The table contains 19 point defects in crystals that contain nitrogen. For each crystal it shows the distance to the site's neighbours, density of states near the Fermi level, substitution energy and change in volume per atom, calculated with PBEsol in the unnamed code.

```
crystal,crystal structure,defect,mean distance to neighbours (Å),DOS within 0.4 eV of the Fermi level (states/eV per atom),substitution energy (eV),change in volume (%)
Th2SbN2,I4/mmm,"In-doped, −2% biaxial strain in the (001) plane, cell of 25 atoms",3.774,0.30,1.1,-0.9
In8As5N3,I-4m2,"S-doped, cell of 32 atoms",2.585,0.11,-1.5,-0.6
ScCu2N2Cl,P-6m2,"Sr-doped, cell of 24 atoms",2.437,0.78,3.6,3.8
Nb4N5,I4/m,"P-doped, cell of 36 atoms",2.421,0.26,2.9,2.2
ZrTi4N5,C2/m,"Pb-doped, cell of 30 atoms",2.347,0.39,8.5,4.7
WN,WC type,"Rh-doped, cell of 36 atoms",2.341,0.44,0.0,0.4
TiTaCN,R3m,"Bi-doped, cell of 52 atoms",2.311,0.32,8.6,2.5
Al4PN3,P3m1,"S-doped, cell of 32 atoms",2.294,0.12,-0.7,-0.1
Zr3InN2,P6_3/mmc,"C-doped, cell of 36 atoms",2.277,0.47,1.7,0.6
Hf2InN,P6_3/mmc,"Zr-doped, cell of 32 atoms",2.267,0.35,-0.2,0.2
ZrHfN2,Pm,"C-doped, cell of 24 atoms",2.258,0.30,1.5,0.6
ZrHf2Ti2N5,C2/m,"Mo-doped, cell of 30 atoms",2.250,0.37,2.8,0.2
ZrTiN2,P2/m,"B-doped, cell of 32 atoms",2.245,0.36,2.7,1.1
WMoN2,Pmc2_1,"Nb-doped, cell of 32 atoms",2.196,0.41,-1.2,0.4
Ti3NbCN3,R3m,"Mo-doped, cell of 32 atoms",2.158,0.36,3.0,0.4
MoN,P6_3/mmc,"Nb-doped, −0.8% biaxial strain in the (0001) plane, cell of 32 atoms",2.141,0.38,-1.6,0.2
TiCrN2,R-3m,"Ta-doped, cell of 28 atoms",2.109,0.39,1.5,1.1
Co3CuN,Pm-3m,"B-doped, cell of 40 atoms",1.872,1.10,1.1,0.6
BaN2,C2/c,"C-doped, cell of 24 atoms",1.201,0.48,0.5,1.5
```

The change in volume per atom and the substitution energy tend to rise together: a larger change in volume per atom usually goes with a higher substitution energy. The tendency does not hold for C-doped BaN2 and Mo-doped ZrHf2Ti2N5. For C-doped BaN2, the change in volume per atom is 1.5 % and the substitution energy is 0.5 eV. For Mo-doped ZrHf2Ti2N5, they are 0.2 % and 2.8 eV. So C-doped BaN2 has the larger change in volume per atom but the lower substitution energy. Likewise, Nb-doped WMoN2 does not follow the tendency when set against In-doped Th2SbN2. With 0.4 %, Nb-doped WMoN2 has the larger change in volume per atom, while In-doped Th2SbN2 has -0.9 %. The substitution energy of Nb-doped WMoN2, however, is lower: -1.2 eV, where In-doped Th2SbN2 has 1.1 eV.

All defects here carry no charge. Their energies refer to atoms exchanged with the pure elements.